# Comparing mean nearest-neighbour distance, ionisation energy and minimum direct gap in films that contain caesium

The table below lists the mean nearest-neighbour distance, ionisation energy and minimum direct gap of 9 films that contain caesium. All values were calculated with LDA in GPAW.

| crystal | crystal structure | film | mean nearest-neighbour distance (Å) | ionisation energy (eV) | minimum direct gap (eV) |
|---|---|---|---|---|---|
| CsLiGeCl6(111) | – | 11 Å, Li at the surface | 2.426 | 7.824 | 1.7 |
| Cs2ZrF6(10-10) | P-3m1 | 16.1 Å | 2.198 | 7.619 | 6.9 |
| CsAgGeCl6(111) | – | 11 Å, Ag at the surface | 2.434 | 7.395 | 1.4 |
| Cs2SnCl6(111) | Fm-3m | 17.3 Å | 2.670 | 6.936 | 2.5 |
| Cs2GeCl6(111) | Fm-3m | 17.1 Å | 2.557 | 6.681 | 2.0 |
| CsICl2(11-20) | R-3m | 6.0 Å | 2.760 | 6.191 | 2.4 |
| Cs2TeCl6(111) | Fm-3m | 11.6 Å | 2.741 | 6.114 | 2.6 |
| CsPbBr3(100) | I4/mcm | 15.9 Å | 2.995 | 5.853 | 1.9 |
| CsCl(110) | CsCl type | 8.4 Å | 3.412 | 5.635 | 4.4 |

Among these crystals, the ionisation energy is highest for CsLiGeCl6(111), where it reaches 7.824 eV. It is lowest for CsCl(110), at 5.635 eV. There is a tendency in the table: where the mean nearest-neighbour distance is larger, the ionisation energy is usually lower. It is a tendency, not a strict law, so some crystals may not follow it.

We can see an exception when we compare CsLiGeCl6(111) with Cs2ZrF6(10-10). CsLiGeCl6(111) has the larger mean nearest-neighbour distance (2.426 Å against 2.198 Å), and yet its ionisation energy of 7.824 eV is higher than the 7.619 eV of Cs2ZrF6(10-10). Taking the mean ionisation energy over the 3 crystals that contain germanium gives 7.300 eV. For the remaining crystals, the mean is 6.391 eV.